Each row of the table is one of 14 films that contain antimony, and the columns give the band gap and surface energy. These numbers were not measured but calculated, with r2SCAN in VASP 6.6.1.

| crystal | crystal structure | film | band gap (eV) | surface energy (J/m²) |
|---|---|---|---|---|
| YScSb(100) | P4/nmm | 4.3 Å | 0.0 | 1.21 |
| InB3Sb2P2(11-20) | R3m | 7.4 Å | 0.8 | 0.66 |
| AlSb(110) | zinc blende | 10.9 Å | 0.8 | 0.66 |
| GaIn2SbAs2(100) | Imm2 | 6.5 Å | 0.6 | 0.59 |
| Al2GaInSbAs3(010) | Cm | 8.3 Å | 1.3 | 0.65 |
| RhSb2(001) | P2_1/c | 6.0 Å | 0.0 | 0.72 |
| In5Sb2As3(100) | I-4m2 | 6.7 Å | 0.4 | 0.54 |
| Ga4Sb3As(010) | Cm | 8.5 Å | 0.9 | 0.55 |
| PbSbAsO6(11-20) | P312 | 10.4 Å | 3.1 | 0.93 |
| NaSbO2(001) | C2/c | 6.6 Å | 2.0 | 0.50 |
| YSb(001) | rock salt | 18.4 Å | 0.0 | 0.59 |
| Sr2Ca2BiSbO(100) | I4mm | 4.8 Å | 0.8 | 0.79 |
| Ga2SbP(11-20) | P3m1 | 6.1 Å | 0.6 | 0.53 |
| Al3Sb2As(010) | Imm2 | 6.4 Å | 0.4 | 0.72 |

The crystal with the highest surface energy is YScSb(100) (1.21 J/m²), and the one with the lowest surface energy is NaSbO2(001) (0.50 J/m²). The band gap and the surface energy show no clear connection in these results.